This table holds calculated values of the densities for 13 crystals that contain zirconium, obtained with PBE in VASP. The column for mean atomic mass comes from the formula alone and not from the calculations.

```
crystal	density (g/cm³)	mean atomic mass (u)
Rb2ZrH4 (P-4m2)	2.9	38.03
Li3ZrN2 (P6/mmm)	4.1	23.34
ZrF2 (P1)	4.5	43.07
ZrB (zinc blende)	4.6	51.02
YZr2O2 (I4/mmm)	4.9	60.67
ZrP2 (P6_3/mmc)	5.1	51.06
Zr2O (cubic Laves)	5.6	66.15
Ba2ZrO3 (P6/mmm)	5.8	68.98
Zr2Ge (Cmmm)	5.9	85.03
Zr3Si (Cu3Au type)	6.3	75.44
Zr2BN3 (P-3m1)	6.4	39.21
ZrO (P-62m)	6.8	53.61
ZrNb3 (Cu3Au type)	7.9	92.49
```

The density is highest for ZrNb3, at 7.9 g/cm³, and lowest for Rb2ZrH4, at 2.9 g/cm³. In most cases, a crystal with a higher mean atomic mass also has a higher density. An exception is YZr2O2: its mean atomic mass of 60.67 u is higher than that of Zr2BN3 (39.21 u), while its density of 4.9 g/cm³ is lower than that of Zr2BN3 (6.4 g/cm³). What makes YZr2O2 less dense than Zr2BN3 is the space its atoms occupy, 20.5 Å³ per atom against 10.1 Å³. This more than compensates for their higher mean mass. Measured volumes are usually slightly smaller than those from PBE, so its densities run slightly low.